**Results for films that contain nitrogen: work function and density of states near the Fermi level**

Collected below are the work function and density of states near the Fermi level of 10 films that contain nitrogen, obtained from HSE06 calculations carried out with the unnamed code. Geometries were taken from an earlier relaxation with r2SCAN.

```
crystal	crystal structure	film	work function (eV)	DOS within 0.2 eV of the Fermi level (states/eV per atom)
Y4HfN5(110)	I4/m	21.3 Å	1.812	0.187
Ba6NO3F2(010)	C2/m	17.6 Å	2.352	0.245
HfTi4N4(001)	I4/m	6.3 Å	2.461	0.247
Ti6NO(10-10)	P-31c	8.9 Å	3.158	0.421
Ti2N(110)	rutile	10.4 Å	3.581	0.425
Ta2N(10-11)	P-31m	6.7 Å	3.576	0.430
Hf2AlN(10-10)	P6_3/mmc	13.7 Å	3.868	0.450
Cr2N(10-10)	P-31m	16.3 Å	4.336	0.482
V8N(100)	P4_2/mnm	17.2 Å	4.839	0.691
MgSc2N(11-20)	P6_3/mmc	6.4 Å	3.138	0.713
```

At the upper end of the work function values stands V8N(100) with 4.839 eV. The lower end is held by Y4HfN5(110), with 1.812 eV. A higher density of states near the Fermi level generally goes along with a larger work function in this table. Counter to this trend, the density of states near the Fermi level of MgSc2N(11-20) (0.713 states/eV per atom) is higher than that of Ti2N(110) (0.425 states/eV per atom), and yet the work function of MgSc2N(11-20) (3.138 eV) is smaller than that of Ti2N(110) (3.581 eV). Of the crystals listed, 3 contain hafnium. Their mean work function is 2.714 eV, against 3.569 eV for the remainder.